**Fermi velocity and density of states near the Fermi level across crystals of two elements**

Below you'll find Fermi velocity and density of states near the Fermi level for 12 crystals of two elements. These are calculated values (AM05, run in Elk). The structures themselves come from an earlier relaxation with PBE, not with the method used here. The mean atomic mass isn't a calculated result. It follows directly from the formula.

| crystal | mean Fermi velocity (×10⁵ m/s) | DOS within 0.2 eV of the Fermi level (states/eV per atom) | mean atomic mass (u) |
|---|---|---|---|
| AlCu (R-3m) | 9.3 | 0.34 | 45 |
| WMo (Cmmm) | 7.6 | 0.54 | 140 |
| CoSi2 (fluorite) | 7.4 | 0.35 | 38 |
| WMo (P2_1/m) | 7.1 | 0.53 | 140 |
| NiSb (zinc blende) | 6.6 | 0.85 | 90 |
| NiSb (NiAs type) | 5.9 | 0.55 | 90 |
| YAg2 (I4/mmm) | 5.6 | 0.43 | 102 |
| TiGa3 (I4/mmm) | 5.4 | 0.38 | 64 |
| TaV (Cmmm) | 4.0 | 1.70 | 116 |
| FeN (zinc blende) | 3.6 | 0.68 | 35 |
| TiSi2 (fluorite) | 3.5 | 1.12 | 35 |
| Fe3Pt (Cu3Au type) | 3.1 | 1.13 | 91 |

Of all the crystals listed, AlCu has the highest Fermi velocity and Fe3Pt the lowest Fermi velocity: 9.3 ×10⁵ m/s and 3.1 ×10⁵ m/s, respectively. Broadly, the crystals with a higher Fermi velocity are the ones with a lower density of states near the Fermi level, though there are exceptions. WMo (Cmmm) and TiGa3 go against it. The Fermi velocity of WMo (Cmmm) is higher than that of TiGa3 (7.6 ×10⁵ m/s and 5.4 ×10⁵ m/s), but the density of states near the Fermi level of WMo (Cmmm) is higher: 0.54 states/eV per atom compared with 0.38 states/eV per atom.